Density and volume per atom of crystals that contain yttrium

This table covers 10 crystals that contain yttrium. The columns give density and volume per atom, calculated with PET-OMat-S in UPET.

```
crystal      structure  density (g/cm³)  volume per atom (Å³)
TbYAl8            Imm2              4.0                  19.1
Y3Sc3FeP2         Amm2              4.5                  21.1
YBe2BrN2         P-6m2              4.8                  12.5
BaY2Zr           P-6m2              5.0                  33.8
YNbO4             C2/c              5.4                  12.7
Y2Al4GaInN8       C2/m              5.6                  10.8
Y2AlFeO6        P4/mmm              5.6                  10.5
Y2InN3            Immm              6.5                  14.2
Y2GaInN4          R-3m              6.7                  13.0
LaYGa4Pt4         P4mm             11.1                  19.3
```

Sorting by volume per atom gives no clear order in the density. Density in g/cm³ = 1.6605 × (mean atomic mass in u) / (volume per atom in Å³). 3 crystals contain gallium. Their mean density is 7.8 g/cm³. For the others it is 5.1 g/cm³.

Limitation: the calculations do not establish that each crystal can be made. Some are purely hypothetical.